Here are 8 crystals that contain platinum with their Fermi velocity and mean nearest-neighbour distance. The values were calculated with revPBE, using Quantum ESPRESSO.

\begin{tabular}{lrrr}
\hline
crystal & structure & mean Fermi velocity (×10⁵ m/s) & mean nearest-neighbour distance (Å) \\
\hline
Ag3Pt & Cu3Au type & 8.60 & 2.919 \\
LiMg2Pt & Heusler & 8.00 & 2.804 \\
MnPtSb & half-Heusler & 6.77 & 2.721 \\
InPt3 & Cu3Au type & 3.78 & 2.873 \\
AlPt3 & Cu3Au type & 3.70 & 2.779 \\
FePt3 & Cu3Au type & 3.27 & 2.775 \\
Fe3Pt & Cu3Au type & 3.07 & 2.661 \\
Ni3Pt & Cu3Au type & 2.54 & 2.600 \\
\hline
\end{tabular}

On the whole, the mean nearest-neighbour distance goes up with the Fermi velocity: where the Fermi velocity is higher, the mean nearest-neighbour distance is mostly larger too. Compare MnPtSb with AlPt3: the Fermi velocity is 6.77 ×10⁵ m/s for MnPtSb and 3.70 ×10⁵ m/s for AlPt3, so MnPtSb has the higher Fermi velocity. Even so, its mean nearest-neighbour distance of 2.721 Å is smaller than the 2.779 Å of AlPt3. Ag3Pt has the largest mean nearest-neighbour distance in the table, at 2.919 Å. The smallest mean nearest-neighbour distance belongs to Ni3Pt, at 2.600 Å.